Calculated mean nearest-neighbour distance and density for crystals of space group Pmm2

For this part of the report we calculated the mean nearest-neighbour distance and density of 13 crystals of space group Pmm2 using PBEsol in ABINIT, and the results are collected in the table. The mean atomic mass column is simply worked out from each formula.

```
crystal,mean nearest-neighbour distance (Å),density (g/cm³),mean atomic mass (u)
NaLiCdSiO4,1.93,4.483,29.3
BaTi2PbO6,2.04,7.085,53.6
Ba2ScTaO6,2.15,7.181,59.7
AlGaSbP,2.46,4.256,62.4
VW2MoC4,2.16,11.710,70.3
ZrSnPb2O6,2.13,8.518,72.0
AlGaSbAs,2.52,4.729,73.3
TaW2MoC4,2.18,13.688,86.6
In4SbAsP2,2.61,5.271,89.7
GaBiAsP,2.50,5.883,96.1
HfTi,2.79,9.840,113.2
CuAuIBr,2.54,7.104,116.8
SnPbTe2,3.16,7.464,145.3
```

The largest mean nearest-neighbour distance we found belongs to SnPbTe2, at 3.16 Å. The smallest belongs to NaLiCdSiO4, at 1.93 Å. In general, the mean nearest-neighbour distance and the mean atomic mass go up together, although not in every case. This does not hold for AlGaSbP and ZrSnPb2O6, though: the mean nearest-neighbour distance of AlGaSbP is larger (2.46 Å compared with 2.13 Å), yet its mean atomic mass is lower than that of ZrSnPb2O6 (62.4 u compared with 72.0 u).